## Calculated band gap, formation energy and volume per atom of crystals of space group I4mm that contain oxygen

The following table summarizes the band gap, formation energy and volume per atom of 10 crystals of space group I4mm that contain oxygen, as calculated with SIESTA at the LDA level. The mean atomic mass is included for reference and is derived from the chemical formula rather than from the calculations.

```
crystal       mean atomic mass (u)  band gap (eV)  formation energy (eV/atom)  volume per atom (Å³)
MgSn7O8                      61.45          0.000                     -1.6651                 16.95
CaCdCu2Sn4O8                 55.15          0.000                     -1.4683                 14.16
NbWO5                        50.96          0.000                     -2.5421                 18.02
CuSn7O8                      63.91          0.000                     -1.4209                 16.51
W3MoO12                      52.47          0.204                     -2.4378                 13.63
TiWO5                        44.53          0.565                     -2.7080                 17.05
TaNbO5                       50.55          1.114                     -2.9463                 18.48
ZrWO5                        50.72          1.210                     -2.8554                 19.16
HfWO5                        63.19          1.321                     -2.8774                 18.84
Sr3PbO4                      66.76          2.044                     -2.5885                 16.01
```

In most cases, the band gap is smaller where the formation energy is higher. This tendency does not hold for Sr3PbO4 and TaNbO5. Although Sr3PbO4 has the higher formation energy of the two (-2.5885 eV/atom against -2.9463 eV/atom), its band gap, 2.044 eV, is larger than that of TaNbO5, 1.114 eV.